# Computed Drude plasma energy and mean nearest-neighbour distance for crystals that contain tellurium

The table lists the Drude plasma energy and mean nearest-neighbour distance of 9 crystals that contain tellurium. All values come from calculations with PBE+D3(BJ) in VASP.

```
crystal     structure  Drude plasma energy (eV)  mean nearest-neighbour distance (Å)
ZrHfTe2Se2         Pm                       2.0                                2.733
TaMoTeS3         P3m1                       2.2                                2.488
TaTe2             R3m                       2.7                                2.788
ZrTiTe4          C2/m                       3.2                                2.796
GaSbTe3           R3m                       3.3                                2.901
Pt2TeSe3         P3m1                       3.5                                2.596
Pt2Te2SeS        P3m1                       3.5                                2.577
TaTe2            R-3m                       4.2                                2.789
NiPtTe4          C2/m                       4.8                                2.605
```

Knowing the mean nearest-neighbour distance of a crystal here says little about its Drude plasma energy. No crystal here exceeds NiPtTe4 in Drude plasma energy (4.8 eV), and none falls below ZrHfTe2Se2 (2.0 eV).

The mean nearest-neighbour distance hardly differs between TaTe2 (R3m) and TaTe2 (R-3m), at 2.788 Å and 2.789 Å, while the Drude plasma energy differs clearly, at 2.7 eV and 4.2 eV. Averaged over the 3 crystals that contain platinum, the Drude plasma energy is 3.9 eV. The remaining crystals average 2.9 eV.